# Results for crystals that contain oxygen: effective electron masses

For 10 crystals that contain oxygen I calculated the effective electron masses with LDA, using VASP, and the following table sets out the results. I should add that the structures themselves were relaxed earlier with rVV10, not with the method used for these values. The mean atomic mass is taken from the formula, so it is not a calculated result like the rest of the table.

```
crystal	structure	electron mass (mₑ)	mean atomic mass (u)
V2O5	P-1	2.71	25.98
WMo3O12	Pm	0.93	41.48
ZnGeO2	P4/nmm	0.50	42.50
MgGeO2	P4/nmm	0.48	32.23
GeSnO2	Cmc2_1	0.43	55.83
Ta2O5	C2/m	0.42	63.13
Ge4TeSeSO	Pm	0.38	68.14
GePbO2	P4/nmm	0.36	77.96
SrSnO2	Cmc2_1	0.33	59.58
SnPbO2	Cmc2_1	0.27	89.48
```

As a rough rule, the higher the mean atomic mass, the smaller the effective electron mass, with some exceptions. I would point to Ge4TeSeSO and SrSnO2 as a case that goes against this. Although Ge4TeSeSO has the higher mean atomic mass (68.14 u, compared with 59.58 u), its effective electron mass (0.38 mₑ) is larger than that of SrSnO2 (0.33 mₑ). Of the crystals in the table, V2O5 has the largest effective electron mass (2.71 mₑ) and SnPbO2 the smallest (0.27 mₑ).